Calculations with r2SCAN in GPAW 26.7.0 supply the density and mean nearest-neighbour distance of 8 crystals with the Heusler structure that contain ruthenium, which the following table sets side by side. The mean atomic mass is simple arithmetic on the formula, not an output of the calculations.

| crystal | density (g/cm³) | mean atomic mass (u) | mean nearest-neighbour distance (Å) |
|---|---|---|---|
| Al2NiRu | 7.07 | 53.4 | 2.5359 |
| ScZn2Ru | 7.58 | 69.2 | 2.7009 |
| CrRu2Si | 9.16 | 70.6 | 2.5517 |
| ScRuGe2 | 7.65 | 72.8 | 2.7383 |
| TiVRu2 | 8.97 | 75.2 | 2.6257 |
| Ru2SiGe | 9.64 | 75.7 | 2.5684 |
| NbAlRu2 | 9.15 | 80.5 | 2.6678 |
| LiRu2W | 11.99 | 98.2 | 2.6046 |

Knowing the mean nearest-neighbour distance of a crystal here tells us little about its density. Between Al2NiRu, at 2.5359 Å, and ScRuGe2, at 2.7383 Å, lie the mean nearest-neighbour distances of all the other crystals.